Computed surface energy, electron affinity, ionisation energy and mean nearest-neighbour distance of films with (11-20) faces that contain fluorine

For 13 films with (11-20) faces that contain fluorine I calculated the surface energy, electron affinity, ionisation energy and mean nearest-neighbour distance with PBE, running the calculations in Quantum ESPRESSO. The results are in the table that follows.

| crystal | crystal structure | film | surface energy (J/m²) | electron affinity (eV) | ionisation energy (eV) | mean nearest-neighbour distance (Å) |
|---|---|---|---|---|---|---|
| BePdF6(11-20) | R-3 | 12.0 Å | 0.4 | 9.051 | 9.3 | 1.74 |
| KCaCO3F(11-20) | P-6m2 | 10.3 Å | 0.4 | 1.704 | 5.7 | 1.78 |
| HfAlN2F(11-20) | P-6m2 | 8.3 Å | 1.2 | 3.461 | 4.0 | 1.87 |
| Li2HfF6(11-20) | P-31m | 5.0 Å | 0.4 | 1.618 | 8.5 | 1.94 |
| RbKGeF6(11-20) | P3m1 | 11.7 Å | 0.3 | 2.538 | 7.8 | 2.03 |
| Rb2LiFeF6(11-20) | P-3m1 | 6.1 Å | 0.2 | 4.035 | 5.8 | 2.08 |
| CaHfO2F2(11-20) | R3m | 7.4 Å | 0.7 | 1.627 | 5.7 | 2.09 |
| KYF4(11-20) | R-3m | 6.0 Å | 0.3 | 1.974 | 8.2 | 2.24 |
| Ca2NF(11-20) | R-3m | 7.1 Å | 1.1 | 1.972 | 2.9 | 2.29 |
| Ca2ClF3(11-20) | R3m | 7.8 Å | 0.5 | 1.509 | 6.6 | 2.30 |
| SrPbF4(11-20) | R-3m | 8.4 Å | 0.3 | 1.436 | 6.4 | 2.41 |
| Sr2NF(11-20) | R-3m | 7.6 Å | 0.8 | 1.866 | 2.4 | 2.44 |
| Y2ClF(11-20) | R3m | 7.4 Å | 0.6 | 2.864 | 2.9 | 2.44 |

The highest surface energy in the table belongs to HfAlN2F(11-20), at 1.2 J/m², and the lowest to Rb2LiFeF6(11-20), at 0.2 J/m². Crystals with a higher surface energy mostly have a lower ionisation energy. The tendency does not hold for BePdF6(11-20) and Rb2LiFeF6(11-20). The surface energy of BePdF6(11-20) is 0.4 J/m² and that of Rb2LiFeF6(11-20) is 0.2 J/m², but the ionisation energy of BePdF6(11-20), 9.3 eV, is higher than the 5.8 eV of Rb2LiFeF6(11-20).